# Calculated densities of states near the Fermi level of crystals that contain germanium

Listed are 9 crystals that contain germanium and their densities of states near the Fermi level. The calculations used AM05 and were carried out in Elk 10.4.9. The structures come from an earlier relaxation with r2SCAN. Unlike the other columns, the mean atomic mass needs no calculation. The formula fixes it.

| crystal | mean atomic mass (u) | DOS within 0.2 eV of the Fermi level (states/eV per atom) |
|---|---|---|
| Ca6SiGeN2 (Fm-3m) | 36.9 | 0.810 |
| Ni2Ge (P6_3/mmc) | 63.3 | 0.617 |
| VMoSi2Ge2 (F222) | 58.1 | 0.560 |
| Mg2AuGe (F-43m) | 79.6 | 0.506 |
| Mg2AgGe (F-43m) | 57.3 | 0.478 |
| Pt2Ge (P6_3/mmc) | 154.3 | 0.477 |
| NbMoSi2Ge2 (F222) | 65.0 | 0.457 |
| TiMoSi2Ge2 (F222) | 57.5 | 0.445 |
| Mg2CuGe (F-43m) | 46.2 | 0.431 |

Among these crystals, Ca6SiGeN2 has the highest density of states near the Fermi level (0.810 states/eV per atom) and Mg2CuGe the lowest density of states near the Fermi level (0.431 states/eV per atom). Knowing the mean atomic mass of a crystal here says little about its density of states near the Fermi level. In the series Mg2CuGe 0.431 states/eV per atom, Mg2AgGe 0.478 states/eV per atom, Mg2AuGe 0.506 states/eV per atom, only one element changes, moving down its group, and the density of states near the Fermi level increases every time.